The table lists density, maximum atomic spin moment, degree of spin polarisation near the Fermi level and volume per atom for 10 crystals of space group P4/mmm. All values were calculated with PBE in VASP 6.6.1.

| crystal | density (g/cm³) | max. spin moment of an atom (μB) | degree of spin polarisation (%) | volume per atom (Å³) |
|---|---|---|---|---|
| Ti4CuPd | 5.43 | 0.301 | 3.1 | 18.4 |
| CuSn3O4 | 5.75 | 0.403 | 29.8 | 17.5 |
| Ba2TiVO6 | 6.13 | 0.866 | 81.5 | 12.7 |
| Ba2VMoO6 | 6.64 | 1.019 | 25.2 | 12.9 |
| Mn6GeSnC2 | 7.99 | 1.323 | 38.7 | 11.3 |
| Ti2Co5NiW2 | 10.53 | 1.365 | 9.7 | 12.9 |
| FeAuIr6 | 19.98 | 2.618 | 29.2 | 14.6 |
| MnFe4CoNi2 | 8.14 | 2.683 | 47.3 | 11.6 |
| MnFe3Co2 | 8.26 | 2.768 | 12.7 | 11.4 |
| Fe5Co4Pt | 9.83 | 2.872 | 56.8 | 12.0 |

Of all entries, Fe5Co4Pt has the largest maximum atomic spin moment (2.872 μB). Ti4CuPd has the smallest (0.301 μB). Crystals with a larger maximum atomic spin moment mostly have a higher density as well. MnFe4CoNi2 and Ti2Co5NiW2 go against the tendency. The maximum atomic spin moment is larger for MnFe4CoNi2, at 2.683 μB against 1.365 μB. Its density is still lower, at 8.14 g/cm³ against 10.53 g/cm³. For the 4 crystals that contain iron, the mean maximum atomic spin moment is 2.735 μB. For the rest it is 0.879 μB.

Some of these crystals exist only on paper. Calculations like these cannot show which of them can be made.